Computed effective hole mass, minimum direct gap and effective electron mass: crystals of three elements

PBE calculations in SIESTA give the effective hole mass, minimum direct gap and effective electron mass shown below for 12 crystals of three elements. The geometries come from an earlier r2SCAN relaxation. Mean atomic masses come directly from the formulas, not from the calculations.

| crystal | structure | hole mass (mₑ) | minimum direct gap (eV) | mean atomic mass (u) | electron mass (mₑ) |
|---|---|---|---|---|---|
| ScAlO3 | R-3 | 2.03 | 4.49 | 24 | 2.5 |
| ZrSiO4 | P2_12_12 | 1.63 | 3.10 | 31 | 1.0 |
| AlGaS3 | Cc | 1.44 | 2.34 | 39 | 0.4 |
| Hf3Ge3N8 | C2 | 0.91 | 1.78 | 62 | 0.7 |
| AlBiO3 | P6_3/mmc | 1.21 | 1.62 | 57 | 0.3 |
| AgSbS2 | C2/c | 1.07 | 1.53 | 73 | 0.6 |
| MgGeO2 | R-3m | 0.49 | 1.46 | 32 | 0.5 |
| Zn2TeSe | Pm | 0.22 | 1.16 | 84 | 0.1 |
| LiNbS3 | R3c | 0.77 | 1.07 | 39 | 0.8 |
| TaNbS5 | Pmm2 | 1.73 | 0.88 | 62 | 1.0 |
| InAlN2 | P3m1 | 0.45 | 0.48 | 42 | 0.1 |
| SrMoSe4 | I4_1/a | 1.06 | 0.44 | 83 | 0.8 |

Where the effective hole mass is larger, the effective electron mass is usually larger too. An exception: AlGaS3 has the larger effective hole mass (1.44 mₑ against 0.77 mₑ for LiNbS3) but a smaller effective electron mass (0.4 mₑ against 0.8 mₑ). Of all entries, ScAlO3 has the largest effective hole mass, at 2.03 mₑ, and Zn2TeSe the smallest, at 0.22 mₑ.